### Computed ionisation energy, electron affinity, mean nearest-neighbour distance and minimum direct gap across films that contain hafnium

This table collects calculated ionisation energy, electron affinity, mean nearest-neighbour distance and minimum direct gap for 9 films that contain hafnium, obtained with PBE in GPAW.

```
crystal        crystal structure    film  ionisation energy (eV)  electron affinity (eV)  mean nearest-neighbour distance (Å)  minimum direct gap (eV)
HfGeTe4(110)              Cmc2_1   7.7 Å                   4.774                    4.29                               2.7301                    0.499
HfSiTe4(110)              Cmc2_1  11.4 Å                   4.705                    4.18                               2.6875                    0.556
HfTiS4(010)                   Pc   6.2 Å                   6.609                    5.34                               2.3604                    1.272
CaHfPN(11-20)                R3m   3.5 Å                   4.580                    2.70                               2.2355                    1.947
HfSnO4(001)                 P2/c  10.6 Å                   5.936                    3.76                               2.0654                    2.181
Sr2HfO4(010)                Pbam   5.2 Å                   4.034                    1.59                               2.1657                    2.816
HfSiO4(001)               P2_1/c  10.0 Å                   5.850                    2.54                               1.8005                    3.310
ZrHfO4(100)                 Pmmn   7.2 Å                   5.940                    2.36                               2.0221                    3.639
HfO2(101)               P4_2/nmc  11.9 Å                   6.754                    2.63                               2.0832                    4.267
```

Of all entries, HfTiS4(010) has the largest electron affinity, 5.34 eV, and Sr2HfO4(010) the smallest, 1.59 eV. As a tendency, minimum direct gap and electron affinity move in opposite directions across these crystals. The tendency does not hold for HfO2(101) and Sr2HfO4(010). With 4.267 eV against 2.816 eV, HfO2(101) leads in minimum direct gap, while its electron affinity of 2.63 eV is larger than the 1.59 eV of Sr2HfO4(010).